## Summary of effective hole mass, effective electron mass and band gap across crystals that contain aluminium

Entries: 11 crystals that contain aluminium. Columns: effective hole mass, effective electron mass and band gap, as calculated with r2SCAN+D4 in VASP. Relaxation was done separately, with PBEsol, ahead of these calculations. The mean atomic mass is not a calculated result. It follows from the formula.

```
crystal           hole mass (mₑ)  electron mass (mₑ)  band gap (eV)  mean atomic mass (u)
AlB4N5 (R3m)               0.957                 0.5          3.276                    14
Al5GaN6 (P3m1)             0.763                 0.3          4.021                    24
AlB2N3 (Imm2)              0.736                 0.4          3.583                    15
AlInS3 (R32)               0.674                 0.2          2.215                    48
AlGaIn2S6 (R3)             0.671                 0.1          1.565                    52
GaAlN2 (R3m)               0.526                 0.2          3.186                    31
AlGa2N3 (Imm2)             0.496                 0.2          2.955                    35
InAlN2 (R3m)               0.425                 0.2          1.266                    42
Al4AsP3 (R3m)              0.420                 0.3          1.596                    34
Al2Ga2AsP3 (Pm)            0.329                 0.3          1.528                    45
Al2In3P5 (I-4m2)           0.277                 0.3          1.673                    55
```

Of all entries, AlB4N5 has the largest effective hole mass at 0.957 mₑ, while Al2In3P5 has the smallest at 0.277 mₑ. Crystals with a larger band gap mostly have a larger effective hole mass. Al2In3P5 and InAlN2 run against this: Al2In3P5 has the larger band gap (1.673 eV against 1.266 eV), yet its effective hole mass is smaller, 0.277 mₑ against 0.425 mₑ. Averaged over the 3 crystals that contain phosphorus, the effective hole mass is 0.342 mₑ, against 0.656 mₑ for the remaining ones.